Values of volume per atom and density of states near the Fermi level are given for 10 crystals of space group Pmm2. They were obtained from PBE calculations run in VASP 6.6.1.

| crystal | volume per atom (Å³) | DOS within 0.2 eV of the Fermi level (states/eV per atom) |
|---|---|---|
| CuAuPtRu | 14.98 | 1.1 |
| YHf2Nb | 23.14 | 1.0 |
| V3Al2Mo3 | 14.76 | 1.0 |
| AlCuRu2 | 13.58 | 1.0 |
| CoIrSiGe | 13.41 | 0.5 |
| RbLaAl2Ge2 | 26.56 | 0.5 |
| Ag3Pd3Sn2 | 17.73 | 0.4 |
| CdAg2Pb | 22.25 | 0.3 |
| GaCuAg5Sn | 17.72 | 0.3 |
| WMoC2 | 10.44 | 0.2 |

The data show no systematic dependence of volume per atom on density of states near the Fermi level. RbLaAl2Ge2 has the largest volume per atom in the table, 26.56 Å³. The smallest is that of WMoC2, 10.44 Å³.

Compared with measurement, PBE usually gives slightly larger volumes and therefore slightly lower densities.